## Mean nearest-neighbour distance and surface energy in a set of films with (110) faces

Using UPET at the PET-OMAD-S level, I obtained the mean nearest-neighbour distance and surface energy for 16 films with (110) faces, as tabulated below.

| crystal | crystal structure | film | mean nearest-neighbour distance (Å) | surface energy (J/m²) |
|---|---|---|---|---|
| AlP(110) | zinc blende | 17.4 Å | 2.3511 | 1.020 |
| Hf2CN(110) | P4/mmm | 4.5 Å | 2.1573 | 1.685 |
| Al3CoNi2(110) | P4/mmm | 4.0 Å | 2.4499 | 1.971 |
| Ti2Nb5(110) | C2/m | 9.0 Å | 2.6494 | 2.116 |
| MgZrGaRu(110) | F-43m | 9.1 Å | 2.5740 | 1.338 |
| Ti2Pd(110) | I4/mmm | 8.8 Å | 2.6491 | 1.924 |
| CuPN2(110) | I-42d | 9.3 Å | 1.7162 | 1.569 |
| TiVC2(110) | P4/mmm | 8.4 Å | 2.0453 | 1.614 |
| Ta2CN(110) | Cmc2_1 | 8.2 Å | 2.1222 | 2.883 |
| Sc2ZnPt(110) | Heusler | 4.6 Å | 2.6265 | 1.194 |
| MgTe(110) | rock salt | 8.4 Å | 2.7849 | 0.495 |
| TiOs(110) | CsCl type | 13.0 Å | 2.6070 | 2.904 |
| CdTe(110) | zinc blende | 20.6 Å | 2.7887 | 0.259 |
| Cu2AuSn3(110) | C2/m | 12.4 Å | 2.6035 | 0.863 |
| RuSi(110) | CsCl type | 8.2 Å | 2.4644 | 1.800 |
| WSiGe(110) | I4mm | 11.5 Å | 2.5647 | 1.930 |

No consistent trend links the mean nearest-neighbour distance to the surface energy among these crystals. I find a mean surface energy of 2.139 J/m² for the 4 crystals that contain titanium, and of 1.417 J/m² for all others.